# Computed values for point defects in crystals that contain carbon: change in volume per atom and substitution energy

For 10 point defects in crystals that contain carbon I ran SevenNet-l3i5 calculations in SevenNet 0.13.0. The table shows the resulting change in volume per atom and substitution energy.

| crystal | crystal structure | defect | change in volume (%) | substitution energy (eV) |
|---|---|---|---|---|
| NbW2CN2 | P3m1 | Ti-doped, cell of 24 atoms | -0.829 | -1.78 |
| Ti4C3N | Pm-3m | F-doped, cell of 32 atoms | 0.445 | -1.47 |
| HfNb2CN2 | P-3m1 | Si-doped, cell of 24 atoms | 3.067 | 2.15 |
| Zr2CN | P4/mmm | O-doped, cell of 32 atoms | -0.453 | -3.60 |
| HfTaAlC | P-3m1 | In-doped, cell of 32 atoms | 0.807 | 0.24 |
| Si5GeSnC5 | P3m1 | Bi-doped, cell of 48 atoms | 2.734 | 4.12 |
| Cr4AlGaC2 | P-6m2 | Cd-doped, cell of 32 atoms | 1.417 | 1.06 |
| SiC3 | P3m1 | In-doped, cell of 36 atoms | 2.139 | 3.96 |
| Ta3Nb3B4C2 | P-3m1 | Cl-doped, cell of 36 atoms | 2.375 | 1.10 |
| Hf2HC | R-3m | B-doped, cell of 28 atoms | 1.494 | 0.74 |

The change in volume per atom ranges from -0.829 % for Ti-doped NbW2CN2 up to 3.067 % for Si-doped HfNb2CN2. The change in volume per atom and the substitution energy follow each other fairly well: a larger change in volume per atom mostly means a higher substitution energy, with some exceptions.

I'd point to Si-doped HfNb2CN2 and Bi-doped Si5GeSnC5 as one exception. The change in volume per atom is 3.067 % for Si-doped HfNb2CN2 and 2.734 % for Bi-doped Si5GeSnC5, while the substitution energy is 2.15 eV for Si-doped HfNb2CN2 and 4.12 eV for Bi-doped Si5GeSnC5, so the substitution energy of Si-doped HfNb2CN2 is lower despite its larger change in volume per atom. Taking only the 4 crystals that contain nitrogen, the average change in volume per atom is 0.558 %. The remaining crystals average 1.828 %. I treated the defects as neutral and took the pure elements as the reference for exchanged atoms.